**Properties of crystals that contain oxygen: band gap and formation energy**

For 15 crystals that contain oxygen, the band gap and formation energy were calculated with PBE, using the unnamed plane-wave code, and are collected in the table.

| crystal | band gap (eV) | formation energy (eV/atom) |
|---|---|---|
| CdCu3Ge4O8 (Pm) | 0.00 | -0.7705 |
| ZnNi3O4 (Pm-3n) | 0.00 | -0.8582 |
| SbAsO4 (Pnna) | 1.92 | -1.1884 |
| YCd4PO4 (P4/mmm) | 0.00 | -1.2253 |
| CrMoO6 (Cmmm) | 0.00 | -1.5446 |
| ZrCo2WO8 (Amm2) | 0.21 | -1.6955 |
| VInO4 (Cmmm) | 0.61 | -1.8289 |
| Cr3MoO8 (Pm) | 0.00 | -1.8729 |
| TiRuO3 (R3c) | 0.42 | -1.9735 |
| Zr2N2O (P2_1/m) | 1.04 | -2.0289 |
| SrSnO3 (Imma) | 1.64 | -2.1923 |
| Y2GeSnO7 (Cm) | 3.30 | -2.5117 |
| Ba2LaSbO6 (Fm-3m) | 3.91 | -2.5772 |
| SrZr2SnO6 (P4/mmm) | 2.82 | -2.7751 |
| BaSc2HfO6 (P4/mmm) | 1.60 | -2.8465 |

In general, the formation energy is lower where the band gap is larger. An exception is seen for SbAsO4 and Cr3MoO8: SbAsO4 has the larger band gap of the two (1.92 eV against 0.00 eV), yet its formation energy is higher (-1.1884 eV/atom against -1.8729 eV/atom). Among the listed crystals, 3 contain tin. Their mean band gap is 2.59 eV, compared with 0.81 eV for the rest.